### Table of volume per atom, minimum optical phonon frequency, Young's modulus and elastic constant C12 for crystals of four elements

The table lists the volume per atom, minimum optical phonon frequency, Young's modulus and elastic constant C12 of 12 crystals of four elements, as calculated with PET-MAD-S 1.6 in UPET 0.3.1.

```
crystal      structure  volume per atom (Å³)  min. optical phonon at Γ (cm⁻¹)  Young's modulus (GPa)  C12 (GPa)
CsGeI2Cl        P4/mmm                 37.56                             -172                  31.04          4
Cs2LiAsBr6      P4/mmm                 32.38                             -132                  28.24         15
BaGaAgF6          P312                 16.99                              -34                  29.41         69
Al3Ga3Sb5As       P3m1                 28.09                               31                  77.82         36
LiZnPSe4           I-4                 24.95                               58                  39.34         12
Al3B2As3P2         R3m                 18.19                               63                 148.48         46
ZnCdSi2As4         I-4                 22.73                               65                  97.35         49
V3W2MoSi3         I4mm                 13.86                               73                 257.25        117
Ti4InGeC2        P-6m2                 14.16                               78                 227.21         71
Sc2TiAgN4        P-6m2                 12.97                               93                 114.84        183
Hf2TaNbC4       P4/mmm                 11.74                               94                 408.68        189
YScInN3           I4mm                 12.96                              120                 276.48         72
```

In general, the Young's modulus is higher where the minimum optical phonon frequency is higher. Not all crystals follow this pattern. For Sc2TiAgN4, the minimum optical phonon frequency is 93 cm⁻¹ and thus higher than the 73 cm⁻¹ of V3W2MoSi3, while the Young's modulus of Sc2TiAgN4 (114.84 GPa) is lower than that of V3W2MoSi3 (257.25 GPa). Values of Young's modulus of 114.84 GPa for Sc2TiAgN4 and 408.68 GPa for Hf2TaNbC4 are found, despite nearly equal values of minimum optical phonon frequency of 93 cm⁻¹ and 94 cm⁻¹. The Young's modulus is highest for Hf2TaNbC4 and lowest for Cs2LiAsBr6, with values of 408.68 GPa and 28.24 GPa respectively. In the phonon table, negative frequencies are used to denote imaginary modes. Their presence indicates that the structure is not stable in this form.